Computed refractive index at 193 nm, median optical transition energy and onset of strong absorption of selected crystals of three elements

The table lists the refractive index at 193 nm, median optical transition energy and onset of strong absorption of 10 crystals of three elements, calculated with SCAN in VASP 6.6.1.

| crystal | refractive index at 193 nm | median optical transition energy (eV) | onset of absorption above 10 per μm (eV) |
|---|---|---|---|
| LaAlO3 (R-3c) | 2.58 | 9.725 | 5.46 |
| Ca2GeO4 (I4/mmm) | 2.52 | 9.832 | 5.25 |
| Ba2SnO4 (I4/mmm) | 2.51 | 8.988 | 4.57 |
| ScB3N4 (P-43m) | 2.37 | 8.880 | 4.05 |
| LiNbO3 (P4mm) | 1.30 | 6.471 | 4.01 |
| Ba3PbO4 (Amm2) | 1.69 | 6.552 | 3.05 |
| Ba3SnO4 (Amm2) | 2.06 | 7.024 | 3.00 |
| AgGaS2 (I-42d) | 2.56 | 6.000 | 2.89 |
| MgSiAs2 (I-42d) | 1.61 | 4.532 | 2.62 |
| CdSiAs2 (I-42d) | 1.41 | 3.762 | 2.09 |

LaAlO3 has the highest refractive index at 193 nm in the table (2.58), and LiNbO3 has the lowest refractive index at 193 nm (1.30). Where the median optical transition energy is higher, the refractive index at 193 nm is usually higher too. ScB3N4 runs against this: its median optical transition energy is higher than that of AgGaS2 (8.880 eV against 6.000 eV), yet its refractive index at 193 nm is lower (2.37 against 2.56).